Calculated minimum optical phonon frequency and elastic constant C12 of 8 crystals that contain arsenic. Method PET-MAD-S 1.6, program UPET.

```
crystal	min. optical phonon at Γ (cm⁻¹)	C12 (GPa)
AlIn2AsP2 (P-3m1)	80.6	55
RbGaCuAs2 (P-4m2)	23.1	17
Al5AsC3 (P6_3mc)	41.9	90
BaZn2AsP (P4mm)	60.8	18
AlGa2In3As6 (P3m1)	31.4	43
In2BAs2N (P3m1)	37.8	46
Al3Ga2SbAs4 (R3m)	44.6	38
K2LiAs (P6_3/mmc)	55.4	15
```

No clear link between minimum optical phonon frequency and elastic constant C12 appears here. AlIn2AsP2 has the highest minimum optical phonon frequency (80.6 cm⁻¹), and RbGaCuAs2 has the lowest minimum optical phonon frequency (23.1 cm⁻¹). 3 crystals contain gallium. Their mean minimum optical phonon frequency is 33.0 cm⁻¹, that of the others 55.3 cm⁻¹.